# Table of band gaps: crystals of space group R-3 that contain oxygen

GPAW calculations with WC gave the band gaps of the 13 crystals of space group R-3 that contain oxygen set out in the table. The geometries used here come from an earlier relaxation with r2SCAN. Mean atomic masses are worked out from the formulae alone and are not part of the computed results.

| crystal | band gap (eV) | mean atomic mass (u) |
|---|---|---|
| HfCdO3 | 2.9 | 68 |
| ZnPbO3 | 0.0 | 64 |
| HfZnO3 | 3.8 | 58 |
| In6WO12 | 2.0 | 56 |
| Lu4Ti3O12 | 2.7 | 54 |
| MgHfO3 | 4.9 | 50 |
| ZnSnO3 | 1.5 | 46 |
| KSbO3 | 3.0 | 42 |
| NaSbO3 | 3.0 | 39 |
| ZnGeO3 | 2.4 | 37 |
| MnGeO3 | 1.1 | 35 |
| TiZnO3 | 3.1 | 32 |
| Al6WO12 | 3.1 | 28 |

Band gap and mean atomic mass do not appear to be connected in any clear way across these crystals. For band gap, the extremes are MgHfO3 at 4.9 eV and ZnPbO3 at 0.0 eV, the former being the largest and the latter the smallest in the set.

WC tends to give band gaps below the measured values.